**Crystals of space group R-3m and their formation energy, mean nearest-neighbour distance and density**

Calculated values of formation energy, mean nearest-neighbour distance and density are reported here for 10 crystals of space group R-3m. They were obtained with VASP 6.6.1 at the PBE level. The mean atomic mass listed in the table is not a calculated quantity but follows directly from the chemical formula.

```
crystal     formation energy (eV/atom)  mean atomic mass (u)  mean nearest-neighbour distance (Å)  density (g/cm³)
ZrSn3S8                          -0.61                 58.65                                 2.60             3.98
Cr3AlCd2S8                       -0.77                 47.45                                 2.44             4.01
Ti5C2N3                          -1.43                 30.54                                 2.13             5.16
NbAl                             -0.10                 59.94                                 2.89             5.73
MnCdSe2                          -0.42                 81.32                                 2.76             6.19
Co2Cu3O5                         -0.49                 38.85                                 2.09             6.77
AlPb                              0.28                117.09                                 3.24             7.55
Mg2Cu3Au                         -0.24                 72.70                                 2.67             7.68
CoMo3                             0.21                 86.70                                 2.67             9.78
Hf6TaC7                          -0.97                 95.43                                 2.30            12.85
```

In most cases, a crystal whose mean nearest-neighbour distance is larger also has a formation energy that is higher. A comparison of Cr3AlCd2S8 and Co2Cu3O5 runs against this tendency. Cr3AlCd2S8 has the larger mean nearest-neighbour distance of the two (2.44 Å against 2.09 Å), while its formation energy (-0.77 eV/atom) is lower than that of Co2Cu3O5 (-0.49 eV/atom). A similar mean nearest-neighbour distance does not imply a similar formation energy: Ti5C2N3 and Co2Cu3O5 have a mean nearest-neighbour distance of 2.13 Å and 2.09 Å respectively, whereas their formation energies are -1.43 eV/atom and -0.49 eV/atom. AlPb shows the largest mean nearest-neighbour distance of all entries, 3.24 Å. At the other end of the range lies Co2Cu3O5, with 2.09 Å.

Calculations with PBE generally overestimate volumes slightly, which leads to densities somewhat below the measured ones.